Calculated with PBEsol in Quantum ESPRESSO 7.5, the volume per atom and effective electron mass of 12 crystals that contain cadmium are set out below.

| crystal | structure | volume per atom (Å³) | electron mass (mₑ) |
|---|---|---|---|
| ZnCd7Se8 | P3m1 | 27.5 | 0.05 |
| ZnCd3Te2Se2 | Pm | 29.6 | 0.05 |
| Cd4HgS5 | R3m | 24.9 | 0.07 |
| Zn4CdTe5 | R3m | 29.2 | 0.08 |
| Mg2CdN2 | P-3m1 | 12.6 | 0.10 |
| Cd6SeS5 | P3m1 | 25.4 | 0.10 |
| MgCd3Se2S2 | R3m | 25.9 | 0.11 |
| Zn3Cd2SeS4 | R3m | 22.0 | 0.12 |
| CdSnO3 | R-3 | 13.0 | 0.16 |
| MgZn2CdS4 | P3m1 | 21.3 | 0.17 |
| ZnCdC2O6 | R-3 | 10.3 | 0.72 |
| ZnCdW2O8 | P2 | 11.7 | 1.82 |

On the whole, a larger volume per atom goes with a smaller effective electron mass. Zn3Cd2SeS4 is an exception: its volume per atom is larger than that of Mg2CdN2 (22.0 Å³ against 12.6 Å³), yet its effective electron mass is larger (0.12 mₑ against 0.10 mₑ).

MgCd3Se2S2 and Cd4HgS5 likewise break the trend. The volume per atom of MgCd3Se2S2 is larger, at 25.9 Å³ compared with 24.9 Å³, whereas its effective electron mass is larger: 0.11 mₑ against 0.07 mₑ for Cd4HgS5. The 3 crystals that contain oxygen have a mean effective electron mass of 0.90 mₑ, against 0.09 mₑ for the rest.

Not all of the crystals considered here are necessarily obtainable in practice, as calculations of this kind cannot show that. Some are purely hypothetical.